Lattice parameter a, minimum direct gap and elastic constant C11 of crystals of space group I-42m that contain sulfur

Here are 15 crystals of space group I-42m that contain sulfur. For each I give the lattice parameter a, minimum direct gap and elastic constant C11 as I calculated them at the PBEsol level with VASP.

| crystal | a (Å) | minimum direct gap (eV) | C11 (GPa) |
|---|---|---|---|
| GaInCu2S4 | 5.398 | 0.3 | 107.8 |
| GaInAg2S4 | 5.495 | 0.3 | 80.5 |
| ZnCu2GeS4 | 5.257 | 0.4 | 115.0 |
| NbCu3S4 | 5.272 | 0.5 | 107.5 |
| Zn2InCuS4 | 5.421 | 0.8 | 101.7 |
| Al4CSN2 | 4.693 | 0.9 | 233.3 |
| ScGaCu2S4 | 5.463 | 1.2 | 101.8 |
| AlCd2AgS4 | 5.736 | 1.3 | 83.9 |
| Zn2GaCuS4 | 5.324 | 1.3 | 112.4 |
| Zn2AlCuS4 | 5.309 | 1.7 | 112.7 |
| CsAg2PS4 | 6.620 | 1.8 | 62.5 |
| Li2CdSnS4 | 5.623 | 1.9 | 58.3 |
| Mg2AlCuS4 | 5.442 | 2.1 | 88.5 |
| Be2AlCuS4 | 5.022 | 2.3 | 133.3 |
| BaNa2SiS4 | 7.048 | 2.9 | 71.4 |

As far as I can see, elastic constant C11 tends to drop as lattice parameter a rises in this set. Compare Zn2GaCuS4 with NbCu3S4. The lattice parameter a of Zn2GaCuS4 is 5.324 Å, that of NbCu3S4 5.272 Å, but the elastic constant C11 of Zn2GaCuS4, 112.4 GPa, is higher than that of NbCu3S4, 107.5 GPa. BaNa2SiS4 is another exception: its lattice parameter a is larger than that of Li2CdSnS4 (7.048 Å against 5.623 Å), yet its elastic constant C11 is higher (71.4 GPa against 58.3 GPa). The elastic constant C11 ranges from 58.3 GPa for Li2CdSnS4 up to 233.3 GPa for Al4CSN2. If I take only the 5 crystals that contain aluminium, the elastic constant C11 averages 130.3 GPa. The others average 91.9 GPa. For the series Zn2AlCuS4 112.7 GPa, Zn2GaCuS4 112.4 GPa, Zn2InCuS4 101.7 GPa, the elastic constant C11 decreases at each step down the group.